## Defect formation energy, outward shift of the neighbours, maximum shift of a host atom and gap between filled and empty levels of point defects in crystals that contain aluminium

We calculated the defect formation energy, outward shift of the neighbours, maximum shift of a host atom and gap between filled and empty levels of 7 point defects in crystals that contain aluminium with PBEsol, using VASP 6.6.1. The table collects the results.

| crystal | crystal structure | defect | defect formation energy (eV) | mean outward shift of neighbours (Å) | max. shift of a host atom (Å) | gap between filled and empty levels (eV) |
|---|---|---|---|---|---|---|
| Al3GaB2N6 | Cm | N vacancy (site 6 of 6), cell of 35 atoms | 5.767 | 0.249 | 0.3 | 0.000 |
| Al2GaInO6 | Cm | In-on-Al antisite (site 1 of 2), cell of 30 atoms | 4.365 | 0.224 | 0.2 | 2.585 |
| Al2InB5N8 | I-4m2 | Al-on-B antisite (4-fold site), cell of 32 atoms | -1.267 | 0.194 | 0.2 | 2.990 |
| Y2ScAlN4 | R3m | N vacancy (next to 6 Y), cell of 31 atoms | 3.848 | 0.048 | 0.1 | 0.000 |
| GaAlN2 | P3m1 | Al-on-Ga antisite, −2% biaxial strain in the (0001) plane, cell of 36 atoms | -1.864 | -0.045 | 0.1 | 3.029 |
| AlGa2AsP2 | Cm | P-on-As antisite, cell of 36 atoms | -0.201 | -0.064 | 0.1 | 1.386 |
| Al3GaAsP3 | Cm | Al vacancy (next to 2 As and 2 P), −1% biaxial strain in the (001) plane, cell of 31 atoms | 4.156 | -0.283 | 0.5 | 0.000 |

Crystals with a higher defect formation energy mostly have a smaller gap between filled and empty levels. The In-on-Al antisite in Al2GaInO6 and the N vacancy in Y2ScAlN4 go against this. The In-on-Al antisite in Al2GaInO6 has the higher defect formation energy, 4.365 eV to 3.848 eV, while its gap between filled and empty levels of 2.585 eV is larger than the 0.000 eV of the N vacancy in Y2ScAlN4.

Neutral defects only, with atoms exchanged with the pure elements.